### Formation energy and band gap across crystals of two elements

The numbers below are calculated, not measured: formation energy and band gap for 7 crystals of two elements, obtained with LDA in the unnamed plane-wave code.

```
crystal    structure  formation energy (eV/atom)  band gap (eV)
BaO        CsCl type                      -2.608           1.71
LiF      zinc blende                      -3.122           7.95
WGe2            Pnma                      -0.056           0.00
ZrO2       cotunnite                      -3.782           2.80
CaO        CsCl type                      -2.895           2.58
ZrSi2           Cmcm                      -0.761           0.00
TiSi2           Cmcm                      -0.680           0.00
```

As a rough rule, crystals with a larger band gap here tend to have a lower formation energy, though not in every case. For LiF and ZrO2, the band gap is 7.95 eV and 2.80 eV, and the formation energy is -3.122 eV/atom and -3.782 eV/atom. Here the crystal with the larger band gap has the higher formation energy, against the tendency.